Using GPAW 26.7.0 with LDA, the formation energy and band gap were calculated for 8 crystals of space group P4/mmm that contain chlorine, and the results are collected below. The mean atomic mass is not a calculated result but follows directly from the chemical formula.

| crystal | mean atomic mass (u) | formation energy (eV/atom) | band gap (eV) |
|---|---|---|---|
| RbKCl2 | 48.87 | -2.1231 | 4.91 |
| RbKPb2Cl6 | 75.17 | -1.5515 | 1.44 |
| RbNaPb2Cl6 | 73.56 | -1.4427 | 1.39 |
| RbLiPb2Cl6 | 71.95 | -1.3780 | 1.38 |
| Mg2SnPCl3 | 43.52 | -1.1721 | 0.00 |
| RbCuPb2Cl6 | 77.61 | -0.8999 | 0.97 |
| Ag2ClF | 67.55 | -0.6987 | 0.00 |
| Cu2ClF | 45.38 | -0.6459 | 0.00 |

Along RbLiPb2Cl6 1.38 eV, RbNaPb2Cl6 1.39 eV, RbKPb2Cl6 1.44 eV, the band gap rises consistently as the varying element descends its group. The table shows formation energy and band gap moving in opposite directions: where the formation energy is higher, the band gap is mostly smaller. The tendency does not hold for RbCuPb2Cl6 and Mg2SnPCl3. Although RbCuPb2Cl6 has a higher formation energy (-0.8999 eV/atom, against -1.1721 eV/atom for Mg2SnPCl3), its band gap of 0.97 eV is larger than the 0.00 eV of Mg2SnPCl3.